## Calculated density of states near the Fermi level and defect formation energy of oxygen interstitials

We calculated the density of states near the Fermi level and defect formation energy of 10 oxygen interstitials with r2SCAN, using VASP 6.6.1, and the results are listed below.

| crystal | crystal structure | defect | DOS within 0.4 eV of the Fermi level (states/eV per atom) | defect formation energy (eV) |
|---|---|---|---|---|
| HfTi2C3 | P-3m1 | O interstitial, cell of 25 atoms | 0.15 | 1.31 |
| WMo7N8 | Cm | O interstitial, cell of 33 atoms | 0.29 | 1.17 |
| TaN | NiAs type | O interstitial, cell of 37 atoms | 0.28 | 1.14 |
| TaNbCN | R3m | O interstitial, cell of 29 atoms | 0.29 | 0.50 |
| WMo8 | I4/mmm | O interstitial, cell of 28 atoms | 0.61 | 0.20 |
| TiAlIr2 | P4/mmm | O interstitial, cell of 33 atoms | 0.32 | -0.29 |
| Ti4Si7Ge | C2 | O interstitial, cell of 25 atoms | 0.34 | -1.02 |
| Ta8W | I4/mmm | O interstitial, cell of 28 atoms | 0.95 | -3.19 |
| Nb15In | Pm-3m | O interstitial, cell of 33 atoms | 0.97 | -3.79 |
| YHg | CsCl type | O interstitial, cell of 33 atoms | 0.69 | -3.96 |

If you compare pairs of crystals, the one with the higher density of states near the Fermi level mostly has the lower defect formation energy. An example that breaks the pattern: the O interstitial in WMo7N8 (density of states near the Fermi level 0.29 states/eV per atom, defect formation energy 1.17 eV) and the O interstitial in TaN (density of states near the Fermi level 0.28 states/eV per atom, defect formation energy 1.14 eV). Although the density of states near the Fermi level of the O interstitial in WMo7N8 is higher, its defect formation energy is higher. Taking only the 3 crystals that contain nitrogen, the mean defect formation energy comes to 0.94 eV. The rest of the table gives -1.53 eV.

For the defect energies, atoms are exchanged with the pure elements, and the defects are neutral.